Data set: lattice parameter a, elastic constant C44 and density of states near the Fermi level of crystals of the Cu3Au type

The table below collects the lattice parameter a, elastic constant C44 and density of states near the Fermi level for 8 crystals of the Cu3Au type. Every value comes from an r2SCAN calculation carried out in the unnamed plane-wave code.

| crystal | a (Å) | C44 (GPa) | DOS within 0.2 eV of the Fermi level (states/eV per atom) |
|---|---|---|---|
| LuAl3 | 4.1583 | 77.04 | 0.28 |
| NbIr3 | 3.8992 | 264.20 | 0.34 |
| YGa3 | 4.2464 | 41.57 | 0.38 |
| LiIn3 | 4.5112 | 10.14 | 0.39 |
| Fe3As | 3.7065 | 91.77 | 0.39 |
| AlMo3 | 3.9518 | 93.07 | 0.71 |
| Rh3Mo | 3.8296 | 189.69 | 0.89 |
| VRu3 | 3.7750 | 193.67 | 1.11 |

As a rule, though not without exceptions, the crystals whose elastic constant C44 is higher are those whose lattice parameter a is smaller. One departure from this trend is NbIr3: its elastic constant C44 of 264.20 GPa is higher than that of Fe3As (91.77 GPa), yet its lattice parameter a, 3.8992 Å, is larger than the 3.7065 Å of Fe3As. Among the crystals listed, the highest elastic constant C44 belongs to NbIr3 (264.20 GPa) and the lowest elastic constant C44 to LiIn3 (10.14 GPa).